# Values of Debye temperature, Poisson's ratio, bulk modulus and shear modulus calculated for crystals that contain germanium

Listed below are the Debye temperature, Poisson's ratio, bulk modulus and shear modulus of 8 crystals that contain germanium, as calculated with SevenNet-l3i5 using SevenNet 0.13.0.

\begin{tabular}{lrrrr}
\hline
crystal & elastic Debye temperature (K) & Poisson's ratio & bulk modulus (GPa) & shear modulus (GPa) \\
\hline
Zn2SiGeP4 (I-4) & 367.3 & 0.302 & 73 & 33.1 \\
Zr3Mn3Ir3Si2Ge (Imm2) & 245.2 & 0.412 & 182 & 34.1 \\
Pd4Si3Ge (Pm) & 275.3 & 0.397 & 146 & 32.4 \\
Pd4SiGe (Pmc2\_1) & 217.1 & 0.425 & 154 & 24.3 \\
Si2GeSn5 (Cm) & 204.8 & 0.333 & 48 & 18.2 \\
Rh3Ge2Se2 (R-3m) & 243.2 & 0.326 & 76 & 30.0 \\
HgGeH6 (Fm-3m) & 288.0 & 0.332 & 50 & 19.1 \\
Ni6IrRuSi6Ge2 (R3) & 295.2 & 0.400 & 154 & 32.9 \\
\hline
\end{tabular}

The Poisson's ratio is highest for Pd4SiGe (0.425) and lowest for Zn2SiGeP4 (0.302). Where the Poisson's ratio is higher, the bulk modulus is mostly higher too. Counter to this tendency, the bulk modulus of Si2GeSn5 (48 GPa) is lower than that of Zn2SiGeP4 (73 GPa), even though the Poisson's ratio of Si2GeSn5 is higher (0.333 vs 0.302).